Below you will find 18 crystals of space group P-4m2 that contain platinum, together with their lattice parameter a, elastic constant C44 and minimum optical phonon frequency. These numbers were calculated using MACE and MACE-MPA-0.

| crystal | a (Å) | C44 (GPa) | min. optical phonon at Γ (cm⁻¹) |
|---|---|---|---|
| Pt2IN | 3.448 | 13.3 | 51 |
| Fe4Ni7Pt5 | 3.717 | 120.2 | 62 |
| GaIn3Pt2 | 4.512 | 22.9 | 63 |
| Fe3Co2Pt7 | 3.835 | 126.3 | 69 |
| NiPd2PtGe2 | 3.734 | 28.1 | 73 |
| Co3Pd3PtW | 3.779 | 98.1 | 81 |
| FePd3Pt4 | 3.926 | 97.0 | 85 |
| FeNi3Pt4 | 3.789 | 99.7 | 88 |
| Fe3Co3PtW | 3.625 | 121.5 | 88 |
| Mn2Co3Pt3 | 3.773 | 122.8 | 88 |
| Fe2Ni3Pt3 | 3.738 | 112.4 | 90 |
| CrFeNi3Pt3 | 3.748 | 115.8 | 90 |
| MnFeNi3Pt3 | 3.751 | 114.5 | 90 |
| TiFeNi3Pt3 | 3.781 | 118.8 | 92 |
| Nb2Co3Pt3 | 3.838 | 133.8 | 96 |
| Co3Ni3PtW | 3.623 | 139.9 | 99 |
| TiCo3Pt3Mo | 3.815 | 133.8 | 102 |
| Co3Ni3CuPt | 3.628 | 135.6 | 118 |

In most cases, a crystal whose elastic constant C44 is higher also has a higher minimum optical phonon frequency. Compared with Fe2Ni3Pt3, Fe3Co2Pt7 has the higher elastic constant C44 (126.3 GPa against 112.4 GPa), yet its minimum optical phonon frequency of 69 cm⁻¹ is lower than the 90 cm⁻¹ of Fe2Ni3Pt3.